The table below lists the net spin moment per atom and density of states near the Fermi level of 6 crystals of three elements, calculated with AM05 in Quantum ESPRESSO 7.5. No calculation was needed for the mean atomic mass, which is given by the formula.

| crystal | structure | net moment per atom (μB) | mean atomic mass (u) | DOS within 0.2 eV of the Fermi level (states/eV per atom) |
|---|---|---|---|---|
| AlFe3C | Pm-3m | 0.32 | 41 | 1.1 |
| NbMn2Al | Heusler | 0.50 | 57 | 0.8 |
| Mn3InC | Pm-3m | 0.84 | 58 | 0.8 |
| FeNi2Pt | P-3m1 | 1.08 | 92 | 1.1 |
| FeCoNi2 | P-3m1 | 1.36 | 58 | 1.0 |
| Fe2CoPd | P4/mmm | 1.87 | 69 | 1.0 |

The mean atomic mass and the net spin moment per atom broadly follow each other in this table: where one is higher, the other is mostly larger. Against the tendency, the net spin moment per atom of FeNi2Pt is smaller than that of FeCoNi2 (1.08 μB against 1.36 μB), even though FeNi2Pt has the higher mean atomic mass (92 u against 58 u).